The table below lists the mean nearest-neighbour distance and minimum optical phonon frequency of 9 crystals that contain sulfur, as calculated with SevenNet-l3i5 in SevenNet 0.13.0.

| crystal | structure | mean nearest-neighbour distance (Å) | min. optical phonon at Γ (cm⁻¹) |
|---|---|---|---|
| Sn2SN2 | Immm | 2.2799 | -102 |
| Mg2Cd2TeS3 | Pmmm | 2.7088 | -71 |
| Na3LiS4 | P-6m2 | 2.4925 | -44 |
| Hg7SeS6 | R3m | 2.6080 | 15 |
| Mg3Cd3SeS5 | P3m1 | 2.5212 | 28 |
| Ti2S2O | P-6m2 | 2.2436 | 72 |
| Al3Te2S | P-3m1 | 2.7526 | 72 |
| ScAlGaInS6 | R3 | 2.4573 | 78 |
| ScVSi2S2 | P4mm | 2.5667 | 99 |

The largest mean nearest-neighbour distance in the table belongs to Al3Te2S (2.7526 Å), the smallest to Ti2S2O (2.2436 Å). The data do not show any evident connection between the minimum optical phonon frequency and the mean nearest-neighbour distance.

Where a phonon frequency in the table is listed as negative, the frequency is in fact imaginary. This means that the crystal is not stable in the structure considered.